The table lists the bulk modulus and elastic constant C11 of 9 crystals of space group P4/mmm, calculated with PBEsol in the unnamed code.

```
crystal    bulk modulus (GPa)  C11 (GPa)
BaSrTa2O6              197.42     403.56
GaNi5P                 211.70     318.21
ZrNbMo2N4              323.17     465.72
ZrSF2                   94.76     232.28
BaNaZr2O6              151.37     250.90
TaRhRu2                301.91     432.43
BaHf2PbO6              172.73     340.01
Ta4WMo5                258.02     449.74
TiAl5WMo               145.02     190.66
```

- The highest elastic constant C11 belongs to ZrNbMo2N4 (465.72 GPa), the lowest elastic constant C11 to TiAl5WMo (190.66 GPa).
- In most cases, a crystal whose elastic constant C11 is higher also has a higher bulk modulus.
- An exception: BaSrTa2O6, with a higher elastic constant C11 than GaNi5P (403.56 GPa against 318.21 GPa), has a bulk modulus of 197.42 GPa, which is lower than the 211.70 GPa of GaNi5P.
- For the 3 crystals that contain tantalum, the elastic constant C11 averages 428.58 GPa, compared with 299.63 GPa for all others.